Each row holds one of 12 films with (100) faces. The columns give the ionisation energy, minimum direct gap, surface energy and electron affinity, calculated with PBEsol in GPAW 26.7.0.

| crystal | crystal structure | film | ionisation energy (eV) | minimum direct gap (eV) | surface energy (J/m²) | electron affinity (eV) |
|---|---|---|---|---|---|---|
| KCu3S2(100) | C2/m | 13.2 Å | 3.4 | 0.4 | 0.51 | 3.2 |
| PbSnS2(100) | C2/m | 20.6 Å | 4.2 | 0.4 | 0.35 | 3.9 |
| MgScSe2I(100) | I-4m2 | 8.5 Å | 5.1 | 0.8 | 0.32 | 4.3 |
| GaAlSb2(100) | P-4m2 | 10.9 Å | 4.7 | 0.8 | 0.61 | 4.2 |
| ZrSe2(100) | Pca2_1 | 13.3 Å | 4.1 | 1.0 | 0.86 | 3.3 |
| Cu2GeSe2S(100) | Cmc2_1 | 5.8 Å | 5.1 | 1.0 | 0.27 | 4.5 |
| Al2GaAs3(100) | Imm2 | 4.0 Å | 5.5 | 1.9 | 0.64 | 3.8 |
| SrAlGaSe4(100) | P4/nbm | 3.8 Å | 5.8 | 2.5 | 0.28 | 3.4 |
| K2PtH4(100) | I4/mmm | 11.3 Å | 4.9 | 2.6 | 0.25 | 2.4 |
| AlH3(100) | Pnnm | 8.1 Å | 5.4 | 2.9 | 0.73 | 3.0 |
| MgCdF4(100) | Cmmm | 3.5 Å | 6.9 | 3.0 | 0.76 | 4.0 |
| Mg3H2Cl4(100) | I4/mmm | 3.6 Å | 7.4 | 4.3 | 0.29 | 3.1 |

As a rule, a higher ionisation energy comes with a larger minimum direct gap. The trend is clear but not strict. MgScSe2I(100) and ZrSe2(100) go against this tendency. MgScSe2I(100) has the higher ionisation energy of the two (5.1 eV against 4.1 eV). Yet its minimum direct gap is smaller (0.8 eV against 1.0 eV). For the 3 crystals that contain hydrogen, the minimum direct gap averages 3.3 eV. For all others it averages 1.3 eV.